Below are 7 films with (001) faces. For each, the minimum direct gap, ionisation energy and electron affinity were calculated with PBE, using GPAW 26.7.0. The geometries were not relaxed with the same method. They had been relaxed with r2SCAN in advance.

\begin{tabular}{lrrrrr}
\hline
crystal & crystal structure & film & minimum direct gap (eV) & ionisation energy (eV) & electron affinity (eV) \\
\hline
ZrGeO4(001) & I4\_1/a & 10.5 Å & 3.923 & 7.45 & 3.575 \\
ZnS(001) & P4\_2/mnm & 11.4 Å & 2.457 & 6.07 & 3.609 \\
CsI3(001) & Pnma & 10.1 Å & 1.936 & 5.91 & 3.985 \\
AuTeI(001) & P2\_1/c & 14.3 Å & 0.843 & 5.61 & 4.770 \\
MgS(001) & rock salt & 12.9 Å & 3.166 & 5.49 & 2.724 \\
InAs(001) & Pa-3 & 3.7 Å & 1.870 & 5.31 & 3.587 \\
Ag4WO4(001) & I4/mmm & 9.7 Å & 1.413 & 5.23 & 3.820 \\
\hline
\end{tabular}

On the whole, the electron affinity is smaller where the minimum direct gap is larger. This is a tendency, not a law. Not every pair follows this. ZrGeO4(001) has a minimum direct gap of 3.923 eV, and MgS(001) one of 3.166 eV. The electron affinity of ZrGeO4(001) is larger, however, at 3.575 eV compared with 2.724 eV. Of all entries, ZrGeO4(001) has the largest minimum direct gap (3.923 eV). At the other end stands AuTeI(001), with 0.843 eV.